## Calculated volume per atom and maximum atomic spin moment for crystals that contain oxygen

This table covers 12 crystals that contain oxygen. It gives their volume per atom and maximum atomic spin moment, calculated with WC. The program was SIESTA. Unlike the other columns, the mean atomic mass follows from the formula.

| crystal | volume per atom (Å³) | max. spin moment of an atom (μB) | mean atomic mass (u) |
|---|---|---|---|
| VO2 (P4_2/mnm) | 9.609 | 1.0 | 27.65 |
| Sr2CoNiO5 (P4/mmm) | 11.896 | 2.2 | 41.43 |
| TiCrPb2O6 (P4/mmm) | 11.733 | 1.9 | 61.03 |
| MgNi2O3 (P-3m1) | 9.156 | 1.6 | 31.61 |
| La2MnCoO6 (R-3) | 11.377 | 2.8 | 48.77 |
| Sr2MnCoO5 (P4/mmm) | 12.075 | 2.9 | 41.01 |
| Ti3NbO8 (Cmmm) | 9.450 | 0.3 | 30.37 |
| TiVO4 (P2_1) | 11.014 | 0.9 | 27.13 |
| Ba2NbFeO6 (Fm-3m) | 13.250 | 3.9 | 51.94 |
| Zn4CdCuO6 (R3) | 12.231 | 0.5 | 44.46 |
| TaFeGePbO6 (F-43m) | 12.396 | 4.0 | 61.26 |
| Ca2LiRuO6 (I4/m) | 10.950 | 0.4 | 28.42 |

The largest maximum atomic spin moment belongs to TaFeGePbO6, at 4.0 μB. The smallest maximum atomic spin moment belongs to Ti3NbO8, at 0.3 μB. The maximum atomic spin moment and the mean atomic mass tend to rise together. A larger maximum atomic spin moment usually comes with a higher mean atomic mass. Compare MgNi2O3 and Zn4CdCuO6. The maximum atomic spin moment of MgNi2O3 is larger: 1.6 μB against 0.5 μB. But its mean atomic mass is lower: 31.61 u against 44.46 u.